For 7 crystals of space group P2 that contain silicon, the density of states near the Fermi level, lattice parameter a and formation energy were calculated with r2SCAN using GPAW. The results are given in the table below. The mean atomic mass column was determined from the composition alone and did not depend on the calculations. Not all of the crystals considered here are known to be accessible in practice, since some exist only on paper, and calculations of this kind do not settle the question.

| crystal | DOS within 0.2 eV of the Fermi level (states/eV per atom) | mean atomic mass (u) | a (Å) | formation energy (eV/atom) |
|---|---|---|---|---|
| TiVMoSi6 | 0.361 | 40 | 4.630 | -0.47 |
| TiTaVSi6 | 0.278 | 50 | 4.669 | -0.47 |
| TiTaMoSi6 | 0.302 | 55 | 4.709 | -0.47 |
| TiTaWSi6 | 0.316 | 65 | 4.709 | -0.42 |
| TiNbMoSi6 | 0.310 | 45 | 4.714 | -0.50 |
| HfTiWSi6 | 0.233 | 64 | 4.765 | -0.41 |
| ZrTiWSi6 | 0.238 | 55 | 4.780 | -0.42 |

The lattice parameter a tended to be smaller where the density of states near the Fermi level was higher, with some exceptions. The trend was broken by TiNbMoSi6 and TiTaVSi6: although the density of states near the Fermi level was higher for TiNbMoSi6 (0.310 states/eV per atom) than for TiTaVSi6 (0.278 states/eV per atom), the lattice parameter a of TiNbMoSi6 was larger, at 4.714 Å against 4.669 Å.